## Mean nearest-neighbour distance and Debye temperature across crystals that contain nitrogen

This table covers 9 crystals that contain nitrogen. Their mean nearest-neighbour distance and Debye temperature were calculated in MACE at the MACE-MPA-0 level.

```
crystal    structure  mean nearest-neighbour distance (Å)  elastic Debye temperature (K)
AlGaB4N6          Pm                                1.594                           1019
Ti2Nb2VN5        R3m                                2.110                            672
AlIn3Sb3N        R3m                                2.344                            188
AlGa2As2N       P3m1                                2.214                            328
ScZn2PN4         I-4                                1.821                            557
Si3Ge3N8          R3                                1.778                            763
YScInN3           Pm                                2.311                            556
Ca3PN          Pm-3m                                2.567                            513
Y2Sc2InN5         P1                                2.298                            634
```

The largest mean nearest-neighbour distance in the table belongs to Ca3PN (2.567 Å), the smallest to AlGaB4N6 (1.594 Å). As the Debye temperature rises, the mean nearest-neighbour distance mostly drops, though not in every case. Compare YScInN3 and AlGa2As2N: YScInN3 has the higher Debye temperature, 556 K against 328 K, yet its mean nearest-neighbour distance of 2.311 Å is larger than the 2.214 Å found for AlGa2As2N. Compare ScZn2PN4 and YScInN3. Their Debye temperatures are close, 557 K and 556 K, yet their mean nearest-neighbour distances are 1.821 Å and 2.311 Å.